### Elastic constant C13, Poisson's ratio and estimated Vickers hardness in a set of crystals that contain germanium

The following table holds calculated values. It gives the elastic constant C13, Poisson's ratio and estimated Vickers hardness for 9 crystals that contain germanium. The calculations used PET-OMAD-S in UPET.

```
crystal	structure	C13 (GPa)	Poisson's ratio	estimated Vickers hardness (GPa)
Si7Ge	P3m1	37.90	0.2557	7.3
Si8GeSn	R3m	42.31	0.2753	6.2
Ge9Sn4C3	P3m1	45.08	0.2884	5.5
Si2Ge3SnN8	R-3m	99.14	0.2067	26.4
Si7GeC8	R3m	60.69	0.1805	25.6
Si7Ge	R3m	44.04	0.2581	7.4
Si3Ge3N8	P3	115.78	0.2702	16.1
Si3Ge9Sn4	P3m1	31.56	0.2756	4.6
GeSn	wurtzite	28.74	0.2812	3.7
```

As a rule, a higher elastic constant C13 goes with a higher estimated Vickers hardness in this table. Ge9Sn4C3 and Si7Ge (P3m1) form an exception. Ge9Sn4C3 has the higher elastic constant C13 of the two, with 45.08 GPa against 37.90 GPa. Its estimated Vickers hardness, however, is lower, with 5.5 GPa against 7.3 GPa. Among these crystals, the elastic constant C13 is highest for Si3Ge3N8 (115.78 GPa). It is lowest for GeSn (28.74 GPa).